Table of density and formation energy for crystals of space group I4/mmm

The values in the table are computed ones: the density and formation energy of 9 crystals of space group I4/mmm, from SevenNet-0 runs in SevenNet 0.13.0.

| crystal | density (g/cm³) | formation energy (eV/atom) |
|---|---|---|
| ScNi2Si2 | 5.208 | -0.8240 |
| BaMn2P2 | 5.452 | -0.8181 |
| BaMnSbP | 5.573 | -0.6549 |
| Ti4CN2 | 4.983 | -1.4341 |
| In2Ni | 8.380 | -0.0849 |
| Al3W | 7.311 | -0.2234 |
| Ba2SrCaZr4O12 | 5.308 | -3.2146 |
| Sc2CuS4 | 3.553 | -1.0288 |
| SmGa2Pd2 | 8.678 | -0.7850 |

Sorted from the highest density to the lowest density, the list starts with SmGa2Pd2 at 8.678 g/cm³ and ends with Sc2CuS4 at 3.553 g/cm³. If you compare two crystals from the table, the one with the higher formation energy usually also has the higher density. The tendency does not hold for Al3W and SmGa2Pd2. The formation energy of Al3W is higher, -0.2234 eV/atom compared with -0.7850 eV/atom, but its density, 7.311 g/cm³, is lower than that of SmGa2Pd2, 8.678 g/cm³. A further exception is Sc2CuS4 compared with Ba2SrCaZr4O12: Sc2CuS4 has the higher formation energy (-1.0288 eV/atom against -3.2146 eV/atom), yet its density is lower (3.553 g/cm³ against 5.308 g/cm³).